### Computed data for crystals of space group Pmn2_1 that contain germanium: mean nearest-neighbour distance and density

For 10 crystals of space group Pmn2_1 that contain germanium, the table gives the mean nearest-neighbour distance and density as calculated with SevenNet-0 in SevenNet. The mean atomic mass follows from the formula and is not a calculated result.

```
crystal     mean atomic mass (u)  mean nearest-neighbour distance (Å)  density (g/cm³)
Ti2Pt2SiGe                    98                               2.5309             10.5
Ti2Pd2SiGe                    68                               2.5239              7.4
Pd4SiGe                       88                               2.4716              9.7
Ti2Ni2SiGe                    52                               2.4198              6.4
NiRuSiGe                      65                               2.4046              7.8
Si3Ge                         39                               2.3836              3.1
CoCuGe2                       67                               2.3828              8.0
Ni2SiGe                       55                               2.3407              7.0
Co4SiGe                       56                               2.3385              8.3
GeSnO4                        43                               1.9605              6.3
```

Crystals with a higher mean atomic mass tend to have a larger mean nearest-neighbour distance. CoCuGe2 runs against this tendency: its mean atomic mass is higher than that of Ti2Ni2SiGe (67 u vs. 52 u), but its mean nearest-neighbour distance is smaller (2.3828 Å vs. 2.4198 Å).

The same holds for Co4SiGe and Si3Ge: although the mean atomic mass of Co4SiGe (56 u) is higher than that of Si3Ge (39 u), the mean nearest-neighbour distance of Co4SiGe (2.3385 Å) is smaller than that of Si3Ge (2.3836 Å). In the series Ti2Ni2SiGe 2.4198 Å, Ti2Pd2SiGe 2.5239 Å, Ti2Pt2SiGe 2.5309 Å, one element moves down its group and the mean nearest-neighbour distance increases at each step. Of all entries, Ti2Pt2SiGe has the largest mean nearest-neighbour distance and GeSnO4 the smallest mean nearest-neighbour distance, with 2.5309 Å and 1.9605 Å.